## Computed formation energy and band gap for crystals of space group Fmm2 that contain carbon

Using GPAW 26.7.0 with PBEsol, we computed the formation energy and band gap of 7 crystals of space group Fmm2 that contain carbon, and the table reports the results. The mean atomic mass in the table is not a result of the calculations but follows directly from the formula.

```
crystal      formation energy (eV/atom)  band gap (eV)  mean atomic mass (u)
Na4PC4N3                         0.1291           3.09                  17.7
Si3Ge4SnC8                       0.2199           1.51                  36.8
SiGe4Sn3C8                       0.4839           1.37                  48.2
Mg2Ge2SeC2S                      0.0155           0.41                  41.1
Si3Ge2C3                         0.2985           0.41                  33.2
Ta2W2CN3                        -0.8185           0.00                  98.0
Ta2W2C3N                        -0.5058           0.00                  97.5
```

As a rule, though not without exceptions, the crystals with the larger band gaps show the lower mean atomic masses. SiGe4Sn3C8 runs against this trend. Its band gap is larger than that of Si3Ge2C3 (1.37 eV against 0.41 eV), yet its mean atomic mass is higher (48.2 u against 33.2 u).